Here are 10 cobalt-doped crystals. The columns show distance to the site's neighbours and change in volume per atom. These are calculated values. The method is PBE, and the program is GPAW.

```
crystal    crystal structure                      defect  mean distance to neighbours (Å)  change in volume (%)
Si2GeC                  Pmm2  Co-doped, cell of 32 atoms                             2.33                 -6.12
TiPtGe          half-Heusler  Co-doped, cell of 24 atoms                             2.47                 -1.88
Si2Ge                     Cm  Co-doped, cell of 24 atoms                             2.25                 -1.44
LiH                rock salt  Co-doped, cell of 54 atoms                             1.79                 -1.42
SiGe                    P3m1  Co-doped, cell of 24 atoms                             2.29                 -1.23
NaF                rock salt  Co-doped, cell of 32 atoms                             2.31                 -0.96
ZrCrAgSe4               P2/m  Co-doped, cell of 28 atoms                             2.49                 -0.58
BaHfFe2O6                 R3  Co-doped, cell of 30 atoms                             2.10                 -0.54
Cu                       fcc  Co-doped, cell of 27 atoms                             2.55                 -0.31
AlInCu2S4                I-4  Co-doped, cell of 32 atoms                             2.27                 -0.09
```

Co-doped Cu has the largest distance to the site's neighbours in the table, at 2.55 Å. Co-doped LiH has the smallest, at 1.79 Å. Compare the distance to the site's neighbours with the change in volume per atom. No clear pattern appears. Co-doped Si2GeC and Co-doped NaF have nearly the same distance to the site's neighbours: 2.33 Å and 2.31 Å. Their change in volume per atom differs clearly: -6.12 % and -0.96 %.